Listed below are 13 films with (10-10) faces together with their surface energy and mean nearest-neighbour distance, as calculated with PET-OMAD-S using UPET 0.3.1.

```
crystal,crystal structure,film,surface energy (J/m²),mean nearest-neighbour distance (Å)
Mg5In(10-10),P-62m,4.8 Å,0.7,3.09
Sn3Te2Se(10-10),P-3m1,3.8 Å,0.5,2.84
Ru(10-10),hcp,4.6 Å,3.1,2.56
TiPdGe(10-10),P-62m,15.1 Å,1.9,2.53
TaCr2(10-10),P6_3/mmc,8.4 Å,3.2,2.48
LiGaS2(10-10),P-3m1,9.2 Å,0.5,2.43
HgS(10-10),P6_3mc,10.8 Å,0.3,2.43
ZnHgSe2(10-10),P6_3mc,3.7 Å,0.2,2.42
Mg2Zn3SnSe3S3(10-10),P31m,18.1 Å,0.3,2.41
Fe(10-10),hcp,12.8 Å,3.3,2.36
Zr3HfNb2C3N3(10-10),P31m,9.5 Å,3.0,2.14
Nb2SiN3(10-10),P-3m1,9.9 Å,1.4,1.91
TiAlC2(10-10),R-3m,5.3 Å,2.4,1.90
```

The largest mean nearest-neighbour distance in the table belongs to Mg5In(10-10) (3.09 Å), the smallest to TiAlC2(10-10) (1.90 Å). No clear trend connects the surface energy with the mean nearest-neighbour distance among these crystals.